Crystals that contain vanadium: degree of spin polarisation near the Fermi level, net spin moment per atom, formation energy and volume per atom

Below are degree of spin polarisation near the Fermi level, net spin moment per atom, formation energy and volume per atom of 12 crystals that contain vanadium. All values come from PBEsol calculations in VASP 6.6.1.

| crystal | structure | degree of spin polarisation (%) | net moment per atom (μB) | formation energy (eV/atom) | volume per atom (Å³) |
|---|---|---|---|---|---|
| TiV2RuO6 | R3 | 72.3 | 0.4 | -2.197 | 9.918 |
| KNaVF6 | F-43m | 100.0 | 0.1 | -2.911 | 15.380 |
| VAlN2 | P-4m2 | 46.4 | 0.4 | -1.013 | 10.825 |
| VHO2 | Cmcm | 98.9 | 0.5 | -1.850 | 8.412 |
| NaVSeO | Pmm2 | 99.9 | 0.5 | -1.261 | 18.892 |
| Ba2HfVO6 | P4/mmm | 98.4 | 0.1 | -3.139 | 13.099 |
| VCu8 | I4/mmm | 33.5 | 0.3 | 0.118 | 11.724 |
| NaVCuN2 | P-4m2 | 22.5 | 0.1 | -0.356 | 13.228 |
| V2In3As3 | R32 | 25.0 | 0.5 | 0.180 | 19.178 |
| VN | zinc blende | 14.5 | 0.1 | -0.994 | 10.546 |
| VSbO4 | Cmmm | 82.1 | 0.3 | -1.879 | 11.065 |
| SmVO3 | cubic perovskite | 82.0 | 1.1 | -2.950 | 10.970 |

The formation energy is highest for V2In3As3, at 0.180 eV/atom, and lowest for Ba2HfVO6, at -3.139 eV/atom. Where the formation energy is higher, the degree of spin polarisation near the Fermi level is mostly lower. Against this tendency, NaVSeO has a higher formation energy than SmVO3 (-1.261 eV/atom against -2.950 eV/atom) and still a higher degree of spin polarisation near the Fermi level (99.9 % against 82.0 %). The mean formation energy is -2.213 eV/atom for the 6 crystals that contain oxygen and -0.829 eV/atom for the remainder.